# Computed change in volume per atom and density of states near the Fermi level for point defects in crystals that contain silver

This brief records the change in volume per atom and density of states near the Fermi level calculated for 18 point defects in crystals that contain silver. All values came from r2SCAN calculations run in VASP.

```
crystal,crystal structure,defect,change in volume (%),DOS within 0.4 eV of the Fermi level (states/eV per atom)
Ag2Au,CdI2 type,25% In,5.75,0.272
AgAu3,Cu3Au type,"Pb-doped, cell of 32 atoms",1.84,0.301
In3Ag12Au,Pmmm,8.33% Cd,1.13,0.280
CaAgGe,P-62m,11.1% In,1.08,0.459
GaAg2,P-62m,"Cd-doped, cell of 27 atoms",0.89,0.248
Cu4Ag3Pt,Pmm2,6.25% Pd,0.89,0.280
Ag3Sb,Pmm2,8.33% Mg,0.68,0.296
Ag,R-3m,8.33% Au,0.15,0.268
Al4Ag3,I4/mmm,6.67% Au,0.08,0.286
In2Ag,I4/mcm,"Au-doped, cell of 24 atoms",-0.14,0.368
SrAg2,Imma,12.5% La,-0.38,0.435
In2Ag3Sn,P4/mmm,8.33% Li,-0.49,0.322
Ti2Ag,I4/mmm,"Pt-doped, cell of 27 atoms",-0.84,0.649
InAgSe2,R-3m,"Ga-doped, cell of 28 atoms",-1.38,0.279
CuAgSn,I4/mmm,10% Zn,-1.71,0.307
MgCd4Ag5,P4/mmm,20% Pd,-1.96,0.277
AgO,P4_2/mmc,25% N,-2.05,0.402
Ag5Pb2O6,P-31m,"Al-doped, cell of 26 atoms",-6.60,0.068
```

The density of states near the Fermi level was highest for Pt-doped Ti2Ag, with 0.649 states/eV per atom, and lowest for Al-doped Ag5Pb2O6, with 0.068 states/eV per atom. Across the entries, the density of states near the Fermi level and the change in volume per atom varied without a clear pattern between them.